Listed are 10 crystals that contain platinum with their density and volume per atom, all calculated with SevenNet-l3i5 as implemented in SevenNet.

| crystal | density (g/cm³) | volume per atom (Å³) |
|---|---|---|
| Fe2Ni3Pt3 (P4mm) | 13.6 | 13.4 |
| CoNiPt2 (Cm) | 15.7 | 13.4 |
| CoPt (P4/mmm) | 15.5 | 13.6 |
| CoPt4 (I4/m) | 18.7 | 14.9 |
| PdPt (CsCl type) | 15.9 | 15.7 |
| In2Pt10CS (Pmmm) | 16.7 | 15.8 |
| AuPt4 (R-3m) | 20.0 | 16.2 |
| Au3Pt (C2/m) | 18.8 | 17.4 |
| NiPtS2 (Pmmm) | 7.6 | 17.5 |
| PtGe2 (fluorite) | 10.3 | 18.4 |

For the 3 crystals that contain cobalt, the mean volume per atom comes to 14.0 Å³, while the other crystals give 16.3 Å³. The table gives no sign of a systematic relation between density and volume per atom. The density follows from two quantities: mean atomic mass in u and volume per atom in Å³. Their ratio, multiplied by 1.6605, is the density in g/cm³.